Table of density, formation energy and volume per atom for crystals of space group I4/mcm that contain sulfur

Calculated with PBEsol in VASP, the density, formation energy and volume per atom of 6 crystals of space group I4/mcm that contain sulfur are set out below. Unlike the other values, the mean atomic mass is fixed by the formula and was not calculated.

| crystal | density (g/cm³) | formation energy (eV/atom) | volume per atom (Å³) | mean atomic mass (u) |
|---|---|---|---|---|
| TlS | 7.762 | -0.2145 | 25.29 | 118 |
| PbS2 | 6.555 | -0.3444 | 22.91 | 90 |
| SnS2 | 4.669 | -0.2567 | 21.67 | 61 |
| CdGeS2 | 4.098 | -0.0906 | 25.24 | 62 |
| GeS2 | 4.082 | -0.0727 | 18.54 | 46 |
| SiS2 | 3.005 | 0.1290 | 16.98 | 31 |

Of the crystals listed, TlS has the largest volume per atom (25.29 Å³) and SiS2 the smallest volume per atom (16.98 Å³). Crystals with a higher mean atomic mass tend to have a larger volume per atom as well. PbS2 is an exception: its mean atomic mass is higher than that of CdGeS2 (90 u against 62 u), yet its volume per atom is smaller (22.91 Å³ against 25.24 Å³).